### Crystals that contain oxygen: band gap, maximum zone-centre phonon frequency without LO shift, minimum optical phonon frequency and effective electron mass

The table lists the band gap, maximum zone-centre phonon frequency without LO shift, minimum optical phonon frequency and effective electron mass of 10 crystals that contain oxygen, calculated with HISS in the unnamed plane-wave code.

```
crystal	structure	band gap (eV)	max. phonon at Γ, no LO shift (cm⁻¹)	min. optical phonon at Γ (cm⁻¹)	electron mass (mₑ)
HfZn2SiO6	R3	6.560	840.59	64.7	0.4
BaSrHf2O6	Imm2	6.334	844.93	21.6	0.5
BaSrZr2O6	Imm2	5.873	829.01	10.6	0.6
SiPb2O4	I4/mmm	2.558	740.06	-108.8	0.3
YGaO3	R-3c	7.255	771.22	-114.5	0.5
LuGaO3	R-3c	6.891	770.13	-142.7	0.4
Y2TaN3O	Immm	1.775	798.25	-205.5	0.3
Lu2TaN3O	Immm	1.771	828.46	-242.7	0.3
ScGaO3	R-3c	6.650	752.16	-253.9	1.4
Sc2TaN3O	Immm	1.522	869.43	-275.8	0.3
```

At 7.255 eV, the band gap of YGaO3 is the largest in the set. That of Sc2TaN3O, 1.522 eV, is the smallest. As a rule, though with exceptions, the crystals with a larger band gap also have a larger effective electron mass. LuGaO3 and BaSrZr2O6 run against this tendency: LuGaO3 has the larger band gap (6.891 eV against 5.873 eV), yet its effective electron mass is smaller (0.4 mₑ against 0.6 mₑ). For the 3 crystals that contain tantalum, the mean band gap is 1.689 eV. For the remaining crystals it is 6.017 eV. The phonon frequencies are tabulated with imaginary values given as negative numbers. Any negative entry therefore marks the structure as not stable in this form.